**Calculated maximum shift of a host atom, defect formation energy and outward shift of the neighbours of point defects in crystals that contain germanium**

The table lists the maximum shift of a host atom, defect formation energy and outward shift of the neighbours of 9 point defects in crystals that contain germanium, calculated with r2SCAN+rVV10 in VASP.

```
crystal	crystal structure	defect	max. shift of a host atom (Å)	defect formation energy (eV)	mean outward shift of neighbours (Å)
Ge2Sb2Te5	P-3m1	Sb-on-Ge antisite, cell of 36 atoms	0.14	0.416	0.081
GeSnTeS	R3m	Ge-on-Sn antisite, cell of 28 atoms	0.17	0.548	-0.163
GeBi2Te4	R3m	Ge vacancy, cell of 27 atoms	0.28	1.006	-0.007
GeBiSb3Te7	P3m1	Sb vacancy (site 2 of 3), cell of 35 atoms	0.21	1.486	0.007
GeBiSbTe4	R3m	Bi vacancy, cell of 27 atoms	0.26	2.114	-0.011
Ge2Bi2Te5	P-3m1	Te vacancy (next to 6 Ge), cell of 35 atoms	0.16	2.583	-0.054
Ge2TeSe	R3m	Te vacancy, cell of 27 atoms	0.32	2.672	-0.132
ScGe2SbTe5	P3m1	Sb-on-Sc antisite, cell of 36 atoms	0.28	3.121	0.097
GeSnO2	P4/nmm	O vacancy (next to 4 Ge), cell of 31 atoms	0.08	4.414	0.004
```

The maximum shift of a host atom ranges from 0.08 Å for the O vacancy in GeSnO2 to 0.32 Å for the Te vacancy in Ge2TeSe. The maximum shift of a host atom and the outward shift of the neighbours appear unrelated across these crystals.

Every defect carries no charge. The reference for exchanged atoms is the pure elements.